The table covers 11 films that contain antimony. Its columns give the density of states near the Fermi level, work function and surface energy. Every value comes from a calculation with PBEsol in GPAW.

```
crystal          crystal structure    film  DOS within 0.2 eV of the Fermi level (states/eV per atom)  work function (eV)  surface energy (J/m²)
Zr2GaSb(010)                  Amm2   3.9 Å                                                       1.31               4.103                  1.812
AlSb(100)                    I-4m2  21.7 Å                                                       0.35               4.234                  0.530
ZnSnSb2(11-20)                 R3m   6.7 Å                                                       0.48               4.884                  0.525
GeSb(001)                rock salt   8.6 Å                                                       0.50               4.422                  0.427
KCo2SbAs(100)                 I4mm   3.8 Å                                                       1.34               4.261                  1.068
VSbTe4(100)                 Pmn2_1   7.2 Å                                                       0.60               4.683                  0.313
MnPtSb(110)           half-Heusler   4.3 Å                                                       0.70               4.492                  1.226
MgIn2Sb(010)                    Cm   4.1 Å                                                       0.51               4.359                  0.512
CrSb2(010)                    Pnnm  10.1 Å                                                       0.68               4.615                  1.035
CoNiSbAs(11-20)               P3m1   7.4 Å                                                       0.78               4.777                  1.205
SnSb(110)                rock salt   8.6 Å                                                       0.60               4.686                  0.461
```

The surface energy tends to follow the density of states near the Fermi level. It is mostly higher where the density of states near the Fermi level is higher. VSbTe4(100) is an exception. Its density of states near the Fermi level is higher than that of AlSb(100), 0.60 states/eV per atom against 0.35 states/eV per atom. Yet its surface energy is lower, 0.313 J/m² against 0.530 J/m².